The density of states near the Fermi level and maximum atomic spin moment given here for 9 crystals that contain cobalt are results of optB86b-vdW calculations carried out with VASP. Structures relaxed beforehand with PBE were used.

```
crystal   structure  DOS within 0.2 eV of the Fermi level (states/eV per atom)  max. spin moment of an atom (μB)
Al2CoIr      P4/mmm                                                      0.320                               0.3
Al2CoNi      P4/mmm                                                      0.493                               0.5
ZrCoH3         Cmcm                                                      0.426                               0.5
CoNi3B2        Fmm2                                                      0.745                               0.6
Al2CoPt      P4/mmm                                                      0.360                               0.8
Co4GeSn       P-6m2                                                      1.408                               0.8
CoNi2Pt        C2/m                                                      1.311                               1.7
Co2Pt3Rh     P4/mmm                                                      1.383                               1.9
FeCoNi2        Pmm2                                                      0.761                               2.8
```

The density of states near the Fermi level mostly increases along with the maximum atomic spin moment. FeCoNi2 does not follow this tendency. Compared with Co4GeSn, it has the larger maximum atomic spin moment (2.8 μB against 0.8 μB), but the lower density of states near the Fermi level (0.761 states/eV per atom against 1.408 states/eV per atom). A further exception is found for Al2CoPt and Al2CoNi: the maximum atomic spin moment of Al2CoPt is larger (0.8 μB against 0.5 μB), yet its density of states near the Fermi level is lower than that of Al2CoNi (0.360 states/eV per atom against 0.493 states/eV per atom).